## Volume per atom and density of elemental crystals

Calculated values of volume per atom and density are given for 15 elemental crystals. The calculations used PBE+D4 in VASP 6.6.1.

```
crystal  structure  volume per atom (Å³)  density (g/cm³)
Si           Im-3m                 24.82             1.88
Sb            Cmmm                 28.61             7.07
Ga          P2_1/m                 17.88             6.47
Te          P4/nmm                 34.81             6.09
Zn             hcp                 14.48             7.50
Ge         diamond                 23.09             5.22
Al             P-1                 15.83             2.83
Pb             fcc                 30.49            11.28
Cu             fcc                 11.45             9.22
Ti             bcc                 16.89             4.71
Pt            Immm                 15.35            21.10
Ti             hcp                 17.08             4.65
Ga           Pm-3m                 18.70             6.19
Nb             bcc                 17.87             8.63
Y              fcc                 31.44             4.70
```

The data show no evident relation between the volume per atom and the density. Mean atomic mass over volume per atom gives the density. In u and Å³, the factor 1.6605 converts the result to g/cm³.